We start from a table of 9 films that contain bismuth. For each one it gives the mean nearest-neighbour distance and surface energy, as calculated with PET-MAD-S 1.6 in UPET 0.3.1.

| crystal | crystal structure | film | mean nearest-neighbour distance (Å) | surface energy (J/m²) |
|---|---|---|---|---|
| CuBiSCl2(100) | Cmcm | 4.0 Å | 2.46 | 0.202 |
| NaBi(110) | P4/mmm | 9.6 Å | 3.27 | 0.250 |
| In2Bi(11-20) | P-6m2 | 8.1 Å | 3.20 | 0.271 |
| LaBi3(111) | Cu3Au type | 11.6 Å | 3.33 | 0.358 |
| GaBi(110) | zinc blende | 8.9 Å | 2.74 | 0.410 |
| CdSnBiP(11-20) | R3m | 4.5 Å | 2.57 | 0.421 |
| Ba4BiSb(100) | I4mm | 8.0 Å | 3.54 | 0.459 |
| Ba2Ag2BiP(11-20) | P-6m2 | 9.4 Å | 2.83 | 0.650 |
| MgCuBi(110) | half-Heusler | 6.7 Å | 2.68 | 0.740 |

For this set, the surface energy and the mean nearest-neighbour distance appear to be unrelated. The highest surface energy in the table is that of MgCuBi(110), at 0.740 J/m². At the other end stands CuBiSCl2(100), with 0.202 J/m².